## Table of band gap, ionisation energy, electron affinity and mean nearest-neighbour distance for films that contain fluorine

Listed below are the band gap, ionisation energy, electron affinity and mean nearest-neighbour distance of 8 films that contain fluorine. The numbers come from calculations with LDA as the method and Quantum ESPRESSO 7.5 as the code.

```
crystal,crystal structure,film,band gap (eV),ionisation energy (eV),electron affinity (eV),mean nearest-neighbour distance (Å)
PbClF(100),P4/nmm,6.0 Å,3.1,6.30,3.22,2.56
RbLaF4(11-20),R-3m,8.3 Å,5.9,7.29,1.35,2.36
Sr2CaF6(11-20),P-3m1,3.9 Å,6.0,7.42,1.40,2.26
CaF2(311),fluorite,9.7 Å,6.0,7.73,1.75,2.18
Na2YTlF8(11-20),–,"8 Å, Tl at the surface",3.5,8.09,4.64,2.17
NaYF4(11-20),R-3m,7.7 Å,6.1,7.74,1.61,2.16
CaHfO2F2(11-20),R3m,5.5 Å,4.4,7.31,2.90,2.04
LiF(001),rock salt,17.6 Å,7.2,8.03,0.86,1.94
```

- No crystal here exceeds PbClF(100) in mean nearest-neighbour distance, which reaches 2.56 Å, and none falls below LiF(001), which comes to 1.94 Å.
- The mean nearest-neighbour distance and the ionisation energy move mostly in opposite directions: a larger mean nearest-neighbour distance usually goes with a lower ionisation energy.
- The mean nearest-neighbour distance of CaF2(311) is larger than that of CaHfO2F2(11-20), 2.18 Å compared with 2.04 Å, and still its ionisation energy is higher: 7.73 eV for CaF2(311), 7.31 eV for CaHfO2F2(11-20).